Point defects in crystals that contain hydrogen: calculated maximum atomic spin moment and maximum gap near the Fermi level

Below are 9 point defects in crystals that contain hydrogen. Their maximum atomic spin moment and maximum gap near the Fermi level come from HSE06 calculations carried out in VASP. All structures were taken after a relaxation with r2SCAN.

```
crystal  crystal structure                             defect  max. spin moment of an atom (μB)  max. gap near the Fermi level (eV)
MnNiHO3             Cmc2_1  Li interstitial, cell of 25 atoms                               4.4                               1.392
CdHClO              P6_3mc          N-doped, cell of 32 atoms                               0.5                               2.556
MgH2                rutile         Cu-doped, cell of 48 atoms                               0.5                               1.611
YHSe                 P-6m2         Bi-doped, cell of 24 atoms                               0.3                               1.710
NaHS                P2_1/m   H interstitial, cell of 37 atoms                               0.3                               1.917
Al5HO8              P6_3mc         Zn-doped, cell of 28 atoms                               0.3                               5.527
AgHF2                 R-3m       Ag vacancy, cell of 31 atoms                               0.2                               3.047
NaHF2               I4/mcm       Na vacancy, cell of 31 atoms                               0.1                               9.025
BaH2                  Pnma         Sc-doped, cell of 24 atoms                               0.0                               2.594
```

A larger maximum gap near the Fermi level tends to go with a smaller maximum atomic spin moment in this table. N-doped CdHClO and Bi-doped YHSe go against this tendency: N-doped CdHClO has the larger maximum gap near the Fermi level (2.556 eV against 1.710 eV), yet its maximum atomic spin moment, 0.5 μB, is larger than that of Bi-doped YHSe, 0.3 μB.

A second case of this kind involves Zn-doped Al5HO8 and Sc-doped BaH2. Here Zn-doped Al5HO8 has the larger maximum gap near the Fermi level (5.527 eV versus 2.594 eV), and still the maximum atomic spin moment of Zn-doped Al5HO8, 0.3 μB, is larger than that of Sc-doped BaH2, 0.0 μB. A mean maximum atomic spin moment of 1.7 μB holds for the 3 crystals that contain oxygen, against 0.2 μB for the rest. The maximum atomic spin moment ranges from 0.0 μB for Sc-doped BaH2 to 4.4 μB for the Li interstitial in MnNiHO3.